The data set covers 9 crystals of space group Cmmm that contain germanium. Their Young's modulus and maximum zone-centre phonon frequency without LO shift are computed values, from SevenNet-0 calculations run in SevenNet. Mean atomic masses are included for reference and are derived from the formulae, not from the calculations.

| crystal | Young's modulus (GPa) | max. phonon at Γ, no LO shift (cm⁻¹) | mean atomic mass (u) |
|---|---|---|---|
| SiGeO4 | 382.17 | 868 | 27.5 |
| SiGeSn2O8 | 279.35 | 793 | 38.8 |
| GeSnO4 | 251.25 | 757 | 42.6 |
| GeTeO4 | 168.03 | 592 | 44.0 |
| HfGeO4 | 271.93 | 767 | 52.5 |
| GePbO4 | 160.15 | 668 | 57.3 |
| Ge3SnS4 | 69.86 | 221 | 58.1 |
| Ge3SnSe4 | 87.26 | 150 | 81.6 |
| Zr4Cu4HgGe | 80.49 | 245 | 89.2 |

The highest Young's modulus in the table belongs to SiGeO4 (382.17 GPa), and the lowest to Ge3SnS4 (69.86 GPa). As a rule, though not without exception, a higher maximum zone-centre phonon frequency without LO shift is accompanied by a higher Young's modulus in this set. One counter-example is GePbO4, whose maximum zone-centre phonon frequency without LO shift of 668 cm⁻¹ is higher than the 592 cm⁻¹ of GeTeO4. Even so, its Young's modulus is lower, at 160.15 GPa compared with 168.03 GPa.